**Table of band gap, maximum zone-centre phonon frequency without LO shift and mean nearest-neighbour distance for crystals that contain magnesium**

The table lists the band gap, maximum zone-centre phonon frequency without LO shift and mean nearest-neighbour distance of 9 crystals that contain magnesium, calculated with r2SCAN in the unnamed plane-wave code.

| crystal | structure | band gap (eV) | max. phonon at Γ, no LO shift (cm⁻¹) | mean nearest-neighbour distance (Å) |
|---|---|---|---|---|
| Li2Mg | cubic Laves | 0.00 | 500.64 | 2.93 |
| Mg2Sn | antifluorite | 0.20 | 224.79 | 2.93 |
| Mg2VGaP4 | I-4 | 0.25 | 417.79 | 2.35 |
| MgZn3Te2Se2 | P3m1 | 0.98 | 324.20 | 2.54 |
| Mg2ZnCdO4 | P4mm | 1.22 | 587.26 | 2.09 |
| Ba2MgS3 | P-3m1 | 2.40 | 294.97 | 2.97 |
| MgGeN2 | I-42d | 3.19 | 756.05 | 1.92 |
| CsMgBr3 | P6_3/mmc | 4.94 | 325.88 | 2.91 |
| MgCl2 | Pnnm | 5.72 | 317.73 | 2.49 |

The maximum zone-centre phonon frequency without LO shift and the mean nearest-neighbour distance mostly move in opposite directions across the table. Li2Mg and MgCl2 go the other way. Li2Mg has the higher maximum zone-centre phonon frequency without LO shift, 500.64 cm⁻¹ against 317.73 cm⁻¹, and still its mean nearest-neighbour distance is larger, 2.93 Å against 2.49 Å. The maximum zone-centre phonon frequency without LO shift ranges from 224.79 cm⁻¹ for Mg2Sn up to 756.05 cm⁻¹ for MgGeN2.